# Calculated effective electron mass and minimum direct gap for crystals of four elements

Using SIESTA with LDA, we calculated the effective electron mass and minimum direct gap for 12 crystals of four elements. The table shows what came out. The calculations start from structures that had already been relaxed with PBEsol.

```
crystal     structure  electron mass (mₑ)  minimum direct gap (eV)
BaHf2PbO6      P4/mmm               0.853                      3.5
Zr2TiSiO8         I-4               2.165                      3.4
Hf2SiGeO8       P-4m2               0.612                      3.0
Ba2HfTiO6        Amm2               2.110                      3.0
HfSnPb2O6        P4mm               0.386                      2.5
ScTaPb2O6        Pmm2               0.318                      2.5
AlInC3N6          R3c               0.949                      2.3
AlGaIn2O6          R3               0.231                      2.1
Ba3ZrTi2O9     P4/mmm               0.603                      1.9
YInPb2Se5      Cmc2_1               0.255                      1.3
HfSiGe2O8        Pmmm               0.340                      1.3
YSc3In2N6        C2/m               0.296                      0.6
```

Zr2TiSiO8 has the largest effective electron mass here, 2.165 mₑ, while AlGaIn2O6 has the smallest effective electron mass, 0.231 mₑ. Crystals with a larger effective electron mass mostly have a larger minimum direct gap as well. Ba3ZrTi2O9 and ScTaPb2O6 go against this. Although Ba3ZrTi2O9 has the larger effective electron mass of the two, 0.603 mₑ against 0.318 mₑ, its minimum direct gap is smaller, 1.9 eV against 2.5 eV. The tendency does not hold for HfSiGe2O8 and AlGaIn2O6 either. The effective electron mass is larger for HfSiGe2O8 (0.340 mₑ) than for AlGaIn2O6 (0.231 mₑ), but the minimum direct gap of HfSiGe2O8 is smaller, 1.3 eV as opposed to 2.1 eV. Taking only the 3 crystals that contain titanium, we get a mean effective electron mass of 1.626 mₑ. The other crystals give 0.471 mₑ.